**Calculated surface energy and density of states near the Fermi level of films with (010) faces**

Values of surface energy and density of states near the Fermi level are given for 11 films with (010) faces. All were calculated with PBEsol in the unnamed plane-wave code.

| crystal | crystal structure | film | surface energy (J/m²) | DOS within 0.2 eV of the Fermi level (states/eV per atom) |
|---|---|---|---|---|
| TaNbAsP(010) | Imm2 | 6.8 Å | 2.7 | 0.57 |
| W3Si5Ge(010) | Fmm2 | 20.5 Å | 2.6 | 0.37 |
| Ta2NbTe6(010) | C2/m | 7.2 Å | 0.7 | 0.55 |
| HfTiN(010) | Cmmm | 7.5 Å | 2.8 | 0.93 |
| Ge7C(010) | Cm | 5.7 Å | 0.9 | 0.29 |
| Ni3Ag2Sn2(010) | Cm | 8.0 Å | 1.2 | 0.64 |
| CoNiB(010) | Ima2 | 9.8 Å | 3.3 | 0.95 |
| WP2(010) | C2/m | 6.3 Å | 2.1 | 0.58 |
| TiW7(010) | Cmmm | 8.9 Å | 3.4 | 0.82 |
| GaIn3Te4(010) | P-1 | 20.9 Å | 0.4 | 0.35 |
| NbVO4(010) | P2_1/c | 7.1 Å | 1.1 | 0.56 |

The density of states near the Fermi level is highest for CoNiB(010) (0.95 states/eV per atom) and lowest for Ge7C(010) (0.29 states/eV per atom). The table shows a tendency for the density of states near the Fermi level to be higher in crystals whose surface energy is higher. An exception is TaNbAsP(010): its surface energy is higher than that of Ni3Ag2Sn2(010) (2.7 J/m² against 1.2 J/m²), but its density of states near the Fermi level is lower (0.57 states/eV per atom against 0.64 states/eV per atom).